Point defects in crystals that contain beryllium and their calculated substitution energy and gap between filled and empty levels

The following table contains substitution energy and gap between filled and empty levels for 8 point defects in crystals that contain beryllium. The values were calculated with Quantum ESPRESSO at the PBE level.

| crystal | crystal structure | defect | substitution energy (eV) | gap between filled and empty levels (eV) |
|---|---|---|---|---|
| Be4TeO7 | F-43m | Sb-doped, cell of 48 atoms | 8.158 | 0.0 |
| ZnBe3O4 | Amm2 | N-doped, cell of 32 atoms | 5.578 | 0.7 |
| KBe2BO3F2 | R32 | Ge-doped, cell of 36 atoms | 4.627 | 1.0 |
| CsBe2BO3F2 | R32 | Si-doped, cell of 36 atoms | 2.107 | 1.9 |
| Mg2BeCd2Te5 | R3m | Sb-doped, cell of 30 atoms | 2.047 | 0.0 |
| SrBe3O4 | P-62c | Ba-doped, cell of 48 atoms | 0.381 | 4.2 |
| BeSnAs2 | R3m | In-doped, cell of 28 atoms | 0.146 | 0.0 |
| ZnBeO2 | P3m1 | Al-doped, cell of 36 atoms | −2.011 | 0.0 |

No clear relation between the substitution energy and the gap between filled and empty levels is apparent in this table.